# Volume per atom, formation energy, effective electron mass and effective hole mass of crystals of space group C2/m from calculation

We calculated the volume per atom, formation energy, effective electron mass and effective hole mass of 8 crystals of space group C2/m with PBE+D3(BJ), using Quantum ESPRESSO, and collect the results in the table below.

```
crystal,volume per atom (Å³),formation energy (eV/atom),electron mass (mₑ),hole mass (mₑ)
CaMgH4O4,9.32,-1.8458,0.46,1.36
Mg2ZnCl6,21.84,-1.7540,0.52,1.49
AlCl3,22.30,-1.6752,1.07,1.58
MgZnCl4,21.79,-1.6191,0.47,1.14
In2SeS,24.31,-0.5362,0.24,0.28
BiI,39.20,-0.5042,0.15,0.49
InSbS3,25.08,-0.4371,0.36,0.70
Li2P3,17.91,-0.3537,0.32,0.75
```

For the majority of entries, a crystal whose effective hole mass is larger than that of another has a lower formation energy. For Li2P3 and In2SeS the trend is reversed: Li2P3 has the larger effective hole mass of the two (0.75 mₑ against 0.28 mₑ), while its formation energy is higher (-0.3537 eV/atom against -0.5362 eV/atom). A mean formation energy of -1.7396 eV/atom is found for the 3 crystals that contain magnesium, and one of -0.7013 eV/atom for all others. Values of the formation energy span the interval between -1.8458 eV/atom, found for CaMgH4O4, and -0.3537 eV/atom, found for Li2P3.